Calculations with PET-OMat-S, performed in UPET 0.3.1, provide the density and mean nearest-neighbour distance of the 7 crystals of space group P-6m2 shown below.

```
crystal    density (g/cm³)  mean nearest-neighbour distance (Å)
KMg7                   1.6                                 3.26
Cs2ZrPCl               3.5                                 3.09
MgCd3                  6.7                                 3.08
LaRu3SiSb              8.8                                 2.65
TaFeN2                10.7                                 2.17
V2W3N5                12.4                                 2.14
CrWN2                 11.4                                 2.14
```

Across the table, the mean nearest-neighbour distance is usually smaller where the density is higher. Values of the density extend from 12.4 g/cm³ in the case of V2W3N5 to 1.6 g/cm³ in the case of KMg7.